## Table of formation energy, mean nearest-neighbour distance and band gap: crystals that contain magnesium

The table gives formation energy, mean nearest-neighbour distance and band gap for 12 crystals that contain magnesium, calculated with PBE in VASP 6.6.1. Whether every one of these crystals can actually be made is not something these calculations reveal. Some are known only on paper.

```
crystal	formation energy (eV/atom)	mean nearest-neighbour distance (Å)	band gap (eV)
MgIn2SnO6 (P-6m2)	-1.6617	2.0551	0.00
Mg5CuO6 (P2/m)	-2.3216	2.0700	0.00
MgCd2Sn3O6 (P3m1)	-1.1670	2.2022	0.00
MgRhP2 (R3m)	-0.2081	2.3154	0.00
MgZnHg2O4 (Pmmm)	-0.8663	2.3241	0.00
MgZnIN (R3m)	-0.2608	2.4097	0.00
Mg2ZnCdSe4 (Cm)	-0.9468	2.5509	1.51
MgPd (CsCl type)	-0.7252	2.7577	0.00
MgZn2 (C2/c)	-0.0465	2.7967	0.00
CsMgI3 (P6_3/mmc)	-1.3952	3.1962	3.20
MgBi2 (P6/mmm)	0.0585	3.2776	0.00
LaMg2In9 (P-3m1)	-0.1518	3.2900	0.00
```

The smallest mean nearest-neighbour distance is that of MgIn2SnO6, 2.0551 Å. The largest is that of LaMg2In9, 3.2900 Å. As a rule, though with exceptions, a crystal with a higher formation energy here also has a larger mean nearest-neighbour distance. One exception: MgRhP2 has a higher formation energy than CsMgI3, -0.2081 eV/atom against -1.3952 eV/atom, but a smaller mean nearest-neighbour distance, 2.3154 Å against 3.1962 Å.